**Crystals of four elements and their effective electron mass, volume per atom and band gap**

The effective electron mass, volume per atom and band gap given below for 11 crystals of four elements were obtained from PBE calculations performed with GPAW.

```
crystal      structure  electron mass (mₑ)  volume per atom (Å³)  band gap (eV)
Cs4Ag2BiSb        Amm2                0.21                 44.93            0.9
Pb6Te3SeS2        P31m                0.95                 39.76            1.0
La3ScCo4Te4      P-43m                0.65                 22.34            0.4
AlGa3AsP3          R3m                0.17                 21.85            1.3
CsRbCd2F6        Fm-3m                0.42                 18.45            3.2
LiZrCuS3          Cmcm                0.56                 18.37            0.5
Cd2SeSO8          Amm2                0.41                 14.46            2.1
BaSn3Pb2O9      P4/mmm                0.21                 14.14            0.8
Li3Be4AgP4        I4mm                0.50                 13.52            0.9
LaYAl2O6         I-42m                0.66                 10.80            3.7
SrHfAl2O6       P4/mmm                0.60                 10.31            2.1
```

We find no consistent trend linking the volume per atom to the effective electron mass among the entries listed. Pb6Te3SeS2 shows the largest effective electron mass of all entries, 0.95 mₑ. At the other end of the range lies AlGa3AsP3, with 0.17 mₑ. Averaged over the 3 crystals that contain sulfur, the effective electron mass is 0.64 mₑ. For the other crystals the average is 0.43 mₑ. With PBE, volumes typically come out slightly larger than in experiment, and densities therefore slightly smaller.